We report the band gaps of 10 crystals of space group R3m, calculated at the PBEsol level with CP2K. Crystal structures were relaxed beforehand with PBE+D3(BJ). Mean atomic masses follow directly from the chemical formulae and were not computed.

| crystal | band gap (eV) | mean atomic mass (u) |
|---|---|---|
| TaPC2 | 0.000 | 59 |
| TiTeSe | 0.000 | 85 |
| ZrTeSe | 0.000 | 99 |
| HfPbPN | 0.000 | 108 |
| ReTeSe | 0.000 | 131 |
| MoTeSe | 0.518 | 101 |
| WTeSe | 0.670 | 130 |
| TaBiC2 | 0.700 | 103 |
| TaSbC2 | 0.728 | 82 |
| ZrHfN2Cl2 | 1.858 | 61 |

No clear relation between band gap and mean atomic mass is apparent in this table.